## Computed volume per atom and net spin moment per atom of crystals that contain iron

The table below lists 7 crystals that contain iron with their volume per atom and net spin moment per atom, all calculated with r2SCAN in VASP 6.6.1.

\begin{tabular}{lrr}
\hline
crystal & volume per atom (Å³) & net moment per atom (μB) \\
\hline
Fe2B (I4/mcm) & 9.1 & 1.54 \\
AlFe2BiO6 (R3) & 11.0 & 0.00 \\
FeRu7 (Fm-3m) & 13.4 & 0.25 \\
KHf2FeO6 (Amm2) & 13.6 & 0.50 \\
Fe3Sn (Fm-3m) & 13.7 & 1.90 \\
Tl3Fe (P4\_2/mnm) & 25.0 & 0.66 \\
Cr2FeTe4 (spinel) & 26.1 & 0.32 \\
\hline
\end{tabular}

In this table there is no clear relation between the net spin moment per atom and the volume per atom. For the volume per atom, the range runs from 9.1 Å³ for Fe2B up to 26.1 Å³ for Cr2FeTe4.